Crystals that contain chromium: Young's modulus and formation energy

The table below lists the calculated Young's modulus and formation energy of 13 crystals that contain chromium, obtained with SevenNet-0 in SevenNet 0.13.0.

```json
[
  {"crystal": "TiTa3Cr2C6", "structure": "P3", "Young's modulus (GPa)": 124, "formation energy (eV/atom)": -0.0424},
  {"crystal": "NbCr2C3", "structure": "P-3m1", "Young's modulus (GPa)": 216, "formation energy (eV/atom)": -0.0938},
  {"crystal": "CrFe", "structure": "CsCl type", "Young's modulus (GPa)": 173, "formation energy (eV/atom)": 0.0073},
  {"crystal": "Zr3CrN4", "structure": "Pm-3m", "Young's modulus (GPa)": 301, "formation energy (eV/atom)": -1.3076},
  {"crystal": "Cr2WB3", "structure": "C2/m", "Young's modulus (GPa)": 241, "formation energy (eV/atom)": -0.5525},
  {"crystal": "CrMo2B12", "structure": "Immm", "Young's modulus (GPa)": 290, "formation energy (eV/atom)": -0.2446},
  {"crystal": "Nb2Cr2CN", "structure": "P4mm", "Young's modulus (GPa)": 198, "formation energy (eV/atom)": -0.5810},
  {"crystal": "ZrTiCrN3", "structure": "Imm2", "Young's modulus (GPa)": 252, "formation energy (eV/atom)": -1.2578},
  {"crystal": "VCrB2", "structure": "Cm", "Young's modulus (GPa)": 274, "formation energy (eV/atom)": -0.7522},
  {"crystal": "Cr2WB3", "structure": "Cmcm", "Young's modulus (GPa)": 243, "formation energy (eV/atom)": -0.5640},
  {"crystal": "TaCrC2", "structure": "R-3m", "Young's modulus (GPa)": 249, "formation energy (eV/atom)": -0.2244},
  {"crystal": "VCrB2", "structure": "P-1", "Young's modulus (GPa)": 270, "formation energy (eV/atom)": -0.7500},
  {"crystal": "CrInCN", "structure": "P4/mmm", "Young's modulus (GPa)": 176, "formation energy (eV/atom)": 0.6117}
]
```

If the rows are compared pairwise, the one with the higher formation energy usually has the lower Young's modulus. Against the tendency, TaCrC2 combines a higher formation energy than Nb2Cr2CN (-0.2244 eV/atom against -0.5810 eV/atom) with a Young's modulus that is higher (249 GPa against 198 GPa). At the top of the range stands CrInCN, with a formation energy of 0.6117 eV/atom. At the bottom stands Zr3CrN4, with -1.3076 eV/atom. Not all of the crystals here need be makeable, and calculations of this kind cannot settle that. Some exist only on paper.